The table below collects the calculated maximum zone-centre phonon frequency without LO shift, volume per atom and minimum optical phonon frequency of 16 crystals of space group P-43m that contain phosphorus, obtained with PET-OMat-S in UPET 0.3.1. Unlike the other columns, the mean atomic mass comes from the formula, not from the calculations.

| crystal | mean atomic mass (u) | max. phonon at Γ, no LO shift (cm⁻¹) | volume per atom (Å³) | min. optical phonon at Γ (cm⁻¹) |
|---|---|---|---|---|
| Zn3Hg3P4 | 92.18 | 239 | 21.948 | -43.57 |
| In4Sb3P | 106.94 | 258 | 33.821 | 37.10 |
| In4As3P | 89.38 | 278 | 28.837 | 54.42 |
| GaIn3P4 | 67.26 | 316 | 24.960 | 63.56 |
| Ga4As3P | 66.83 | 320 | 23.057 | 72.93 |
| Zn3Cu3P4 | 51.07 | 327 | 16.888 | 56.58 |
| Zn3Cd3P4 | 65.73 | 344 | 21.521 | 27.81 |
| Mg3Cu3P4 | 38.74 | 351 | 18.022 | 71.71 |
| Al4As3P | 45.46 | 386 | 22.844 | 97.89 |
| Fe4P | 50.87 | 417 | 13.729 | -70.37 |
| AlGa3P4 | 45.01 | 418 | 20.872 | 99.36 |
| Ga4PN3 | 43.99 | 540 | 13.829 | 149.61 |
| BeBi3PS4 | 88.35 | 598 | 24.880 | -153.44 |
| Y3BePS4 | 48.33 | 600 | 22.716 | 64.79 |
| AlB3P4 | 22.91 | 693 | 13.985 | 213.93 |
| GaB3P4 | 28.26 | 697 | 13.848 | 179.73 |

A higher mean atomic mass is, for the most part, accompanied by a larger volume per atom. Against this tendency, Fe4P has a higher mean atomic mass than Mg3Cu3P4 (50.87 u against 38.74 u) but a smaller volume per atom (13.729 Å³ against 18.022 Å³). In the series Al4As3P 22.844 Å³, Ga4As3P 23.057 Å³, In4As3P 28.837 Å³, the volume per atom increases steadily from one member to the next. Negative values in the phonon table are the conventional way of listing imaginary frequencies. Where they occur, the structure is not stable in the form given.